## Crystals that contain carbon: density, mean nearest-neighbour distance and formation energy

The table lists density, mean nearest-neighbour distance and formation energy for 7 crystals that contain carbon, calculated with PBEsol in VASP. The mean atomic mass is taken from the formula, not computed.

\begin{tabular}{lrrrr}
\hline
crystal & mean atomic mass (u) & density (g/cm³) & mean nearest-neighbour distance (Å) & formation energy (eV/atom) \\
\hline
Hf2AlC (P6\_3/mmc) & 99.0 & 10.101 & 2.4317 & -0.748 \\
Hf6Al2CN (C2/m) & 115.1 & 11.491 & 2.3614 & -0.850 \\
Si9C (I-4m2) & 26.5 & 2.469 & 2.2414 & 0.164 \\
BaHfC2 (R3m) & 85.0 & 6.673 & 2.2089 & 0.806 \\
Si2GeSnPbC3 (Cm) & 61.3 & 6.477 & 2.0584 & 0.621 \\
CrBC (P-6m2) & 24.9 & 5.710 & 1.8213 & 0.182 \\
SrH2CClO3 (C2/m) & 23.1 & 2.963 & 1.4300 & -1.764 \\
\hline
\end{tabular}

The largest mean nearest-neighbour distance belongs to Hf2AlC, at 2.4317 Å, and the smallest mean nearest-neighbour distance to SrH2CClO3, at 1.4300 Å. A higher mean atomic mass generally goes with a larger mean nearest-neighbour distance here, though not in every case. An exception: Hf6Al2CN has a higher mean atomic mass than Hf2AlC (115.1 u against 99.0 u), yet its mean nearest-neighbour distance is smaller (2.3614 Å against 2.4317 Å).

These results say nothing about whether every crystal listed can be made. Some have only been proposed on paper.